This file holds band gap, electron affinity and ionisation energy for 11 films with (001) faces. The values come from HSE06@PBE calculations run in GPAW 26.7.0. The structures used here come from an earlier relaxation with r2SCAN.

| crystal | crystal structure | film | band gap (eV) | electron affinity (eV) | ionisation energy (eV) |
|---|---|---|---|---|---|
| NaMgF3(001) | Pnma | 10.7 Å | 8.155 | 1.7 | 9.834 |
| YNbO4(001) | P2/c | 10.5 Å | 5.556 | 2.8 | 8.382 |
| NbAlO4(001) | C2/m | 12.3 Å | 5.324 | 2.8 | 8.115 |
| MgSiO3(001) | C2/c | 9.8 Å | 4.971 | 2.5 | 7.508 |
| CsGaS2(001) | C2/c | 5.5 Å | 3.897 | 1.7 | 5.575 |
| GeSnO4(001) | I4_1/a | 5.4 Å | 3.101 | 6.0 | 9.097 |
| MgSe(001) | rock salt | 8.2 Å | 2.751 | 3.2 | 5.919 |
| SnO2(001) | Fd-3m | 8.9 Å | 2.665 | 4.9 | 7.544 |
| Li4PH(001) | I4_1/a | 9.0 Å | 2.183 | 1.7 | 3.846 |
| Si3Sn(001) | Cmcm | 8.0 Å, H-capped | 1.781 | 3.2 | 5.013 |
| InAlN2(001) | – | 8 Å, In at the surface | 1.052 | 1.5 | 2.577 |

Sorting by ionisation energy roughly sorts by band gap too. Crystals with a higher ionisation energy mostly have a larger band gap. SnO2(001) is an exception. Its ionisation energy is higher than that of CsGaS2(001) (7.544 eV against 5.575 eV). Yet its band gap is smaller: 2.665 eV against 3.897 eV. NaMgF3(001) has the largest band gap in the table, 8.155 eV. InAlN2(001) has the smallest band gap, 1.052 eV. 3 crystals in the table contain magnesium. Their mean band gap is 5.292 eV, against 3.195 eV for the rest.